### Films with (10-10) faces: band gap, ionisation energy and electron affinity

Listed: 8 films with (10-10) faces, with their band gap, ionisation energy and electron affinity from rSCAN calculations in VASP 6.6.1. Structural relaxation was done separately, with PBEsol.

| crystal | crystal structure | film | band gap (eV) | ionisation energy (eV) | electron affinity (eV) |
|---|---|---|---|---|---|
| Sc2Al3GaN6(10-10) | – | 9 Å, Sc at the surface | 2.381 | 4.014 | 1.63 |
| GaAs(10-10) | wurtzite | 13.8 Å | 1.171 | 5.158 | 3.99 |
| Al3GaIn2N6(10-10) | – | 9 Å, In at the surface | 1.501 | 5.335 | 3.83 |
| CdSe(10-10) | wurtzite | 3.7 Å | 2.098 | 5.828 | 3.73 |
| AlN(10-10) | wurtzite | 5.4 Å | 2.978 | 5.989 | 3.01 |
| Al5GaN6(10-10) | – | 9 Å, Al at the surface | 3.305 | 6.143 | 2.84 |
| AgCl(10-10) | wurtzite | 10.9 Å | 1.882 | 6.723 | 4.84 |
| YF3(10-10) | P-3m1 | 17.0 Å | 7.968 | 9.494 | 1.53 |

The band gap tends to be smaller where the electron affinity is larger. AlN(10-10) and Sc2Al3GaN6(10-10) go against this. AlN(10-10) has the larger electron affinity (3.01 eV against 1.63 eV), yet its band gap is larger: 2.978 eV against 2.381 eV. The band gap is largest for YF3(10-10) (7.968 eV) and smallest for GaAs(10-10) (1.171 eV).